**Minimum direct gap and effective hole mass in a set of crystals that contain germanium**

The minimum direct gap and effective hole mass shown for the following 12 crystals that contain germanium were obtained by calculation, with PBE as the method and SIESTA 5.4.2 as the code. The structures used here come from an earlier relaxation with PBEsol. The mean atomic mass in the table follows from the chemical formula alone.

\begin{tabular}{lrrr}
\hline
crystal & mean atomic mass (u) & minimum direct gap (eV) & hole mass (mₑ) \\
\hline
Mg2SiGeO6 (R3) & 24.5 & 4.698 & 2.2 \\
Al2Ga2GeO8 (C2/m) & 30.3 & 3.017 & 2.8 \\
HfSi4GeN8 (Pm) & 34.0 & 2.873 & 1.4 \\
MnGeO3 (R-3) & 35.1 & 1.263 & 2.3 \\
MgZnGe2O4 (P3m1) & 37.4 & 1.187 & 1.3 \\
ZrGe2SnO8 (Pmm2) & 40.3 & 0.859 & 1.6 \\
ZnCdGe2O6 (R3) & 41.9 & 2.082 & 2.8 \\
Hf2SiGeO8 (Pm) & 48.8 & 2.484 & 1.8 \\
Hf3Ge3N8 (P-6) & 61.8 & 1.561 & 1.3 \\
Si2Ge3Sn (Imm2) & 65.5 & 0.653 & 0.1 \\
SiGe2Sn (I-42d) & 73.0 & 0.538 & 0.1 \\
ZrPtGe (half-Heusler) & 119.6 & 1.900 & 0.4 \\
\hline
\end{tabular}

Of all entries, SiGe2Sn shows the smallest minimum direct gap, 0.538 eV, while Mg2SiGeO6 shows the largest, 4.698 eV. In most cases, a crystal whose minimum direct gap is larger also has a larger effective hole mass. One exception is HfSi4GeN8. Its minimum direct gap of 2.873 eV is larger than the 1.263 eV of MnGeO3, but its effective hole mass, 1.4 mₑ, is smaller than that of MnGeO3, 2.3 mₑ. The same kind of exception appears for ZrPtGe and ZrGe2SnO8. Of the two, ZrPtGe has the larger minimum direct gap, 1.900 eV against 0.859 eV, but its effective hole mass is smaller: 0.4 mₑ against 1.6 mₑ for ZrGe2SnO8. On average, the minimum direct gap is 0.683 eV for the 3 crystals that contain tin, and 2.341 eV for the rest. The calculations do not settle whether these crystals can all be made, and some are purely hypothetical.